This table summarises the mean nearest-neighbour distance and band gap of 9 crystals of space group I-4. The values are not measured but were calculated with r2SCAN in the unnamed plane-wave code. The column of mean atomic mass is obtained from the formula of each crystal rather than from the calculations.

| crystal | mean nearest-neighbour distance (Å) | band gap (eV) | mean atomic mass (u) |
|---|---|---|---|
| Na2CuPS4 | 2.30 | 2.457 | 33.6 |
| AlAgSiS4 | 2.21 | 3.355 | 41.6 |
| SiGe2SnN4 | 1.94 | 0.000 | 43.5 |
| LiGaSnS4 | 2.32 | 2.750 | 46.2 |
| MgCdGe2P4 | 2.39 | 1.756 | 50.7 |
| GaInCu2S4 | 2.32 | 0.794 | 55.0 |
| Zn4BeSe5 | 2.35 | 2.351 | 66.5 |
| GaAuSnS4 | 2.34 | 1.266 | 73.4 |
| AlGaHgSe4 | 2.45 | 1.790 | 87.6 |

The mean nearest-neighbour distance ranges from 1.94 Å for SiGe2SnN4 to 2.45 Å for AlGaHgSe4. Crystals with a larger mean nearest-neighbour distance tend, on the whole, to have a higher mean atomic mass as well.

One departure concerns Na2CuPS4 and SiGe2SnN4. With a mean nearest-neighbour distance of 2.30 Å, Na2CuPS4 exceeds SiGe2SnN4 (1.94 Å), while its mean atomic mass, at 33.6 u, is lower than that of SiGe2SnN4, at 43.5 u. The comparison of MgCdGe2P4 with GaAuSnS4 likewise departs from the trend. Here MgCdGe2P4 exhibits the larger mean nearest-neighbour distance (2.39 Å versus 2.34 Å), yet its mean atomic mass of 50.7 u is lower than the 73.4 u found for GaAuSnS4.